### Calculated minimum direct gap, volume per atom and density of crystals of four elements

Here 9 crystals of four elements are set out with their minimum direct gap, volume per atom and density. None of these figures is measured: each was computed with PBEsol in GPAW.

| crystal | minimum direct gap (eV) | volume per atom (Å³) | density (g/cm³) |
|---|---|---|---|
| KSn2BiO6 (P4/mmm) | 2.65 | 13.24 | 7.29 |
| TaSi2BiO8 (I-4m2) | 1.58 | 11.57 | 6.86 |
| LaTiNO2 (I2_12_12_1) | 1.37 | 12.11 | 6.38 |
| Sc3AlIn2N6 (C2/m) | 1.32 | 11.15 | 5.90 |
| ZrTiGe2O6 (Pmm2) | 2.05 | 13.01 | 4.85 |
| CsSr2AsI2 (P-6m2) | 0.59 | 39.56 | 4.46 |
| KY2CuS4 (Cmcm) | 1.01 | 21.93 | 3.87 |
| Cs2NaGaCl6 (P4/mmm) | 1.01 | 27.45 | 3.46 |
| Na2Ge2Br3Cl3 (P-4m2) | 0.17 | 28.99 | 3.08 |

- No crystal in the table exceeds the minimum direct gap of KSn2BiO6, which is 2.65 eV, and none falls below that of Na2Ge2Br3Cl3, which is 0.17 eV.
- The minimum direct gap and the density broadly rise together: the crystals with a larger minimum direct gap are, for the most part, those with a higher density.
- Compare ZrTiGe2O6 with LaTiNO2. The minimum direct gap of ZrTiGe2O6 is larger (2.05 eV against 1.37 eV), while its density is lower (4.85 g/cm³ against 6.38 g/cm³).
- If we group together the 4 crystals that contain oxygen, their minimum direct gaps average 1.91 eV. The other crystals average 0.82 eV.